The table lists 11 crystals that contain barium with their density and volume per atom, calculated with PBE+U in SIESTA. Mean atomic masses are taken from the formulas, not from the calculations.

```
crystal	structure	density (g/cm³)	volume per atom (Å³)	mean atomic mass (u)
BaSrTi2O6	Fm-3m	5.37	12.87	41.7
BaSrZrTiO6	Pmmm	5.50	13.90	46.0
BaSrTiSnO6	I-4	5.94	13.63	48.8
Ba2ZrTiO6	P4mm	5.91	14.32	51.0
Ba3Ti2SnO9	Cmmm	6.17	13.82	51.4
BaSrHfTiO6	Pmmm	6.64	13.69	54.7
Ba3HfTi2O9	P4/mmm	6.67	13.78	55.3
BaZr2PbO6	Pmm2	6.83	15.14	62.3
Ba6HfTiO10	I-42m	5.95	18.76	67.2
Ba2CuBrO2	R-3m	4.73	26.33	75.0
Ba2HfPbO6	P4/mmm	7.96	15.78	75.6
```

Of all entries, the volume per atom is largest for Ba2CuBrO2, at 26.33 Å³, and smallest for BaSrTi2O6, at 12.87 Å³. A tendency is seen for the volume per atom to be larger in crystals whose mean atomic mass is higher. An exception is BaSrHfTiO6: its mean atomic mass is higher than that of BaSrZrTiO6 (54.7 u against 46.0 u), yet its volume per atom is smaller (13.69 Å³ against 13.90 Å³). Ba2CuBrO2 and Ba2HfPbO6 have nearly the same mean atomic mass (75.0 u and 75.6 u) but clearly different volumes per atom (26.33 Å³ and 15.78 Å³). Split by whether they contain titanium, the crystals give mean volumes per atom of 14.35 Å³ (8 crystals) and 19.08 Å³ (the rest).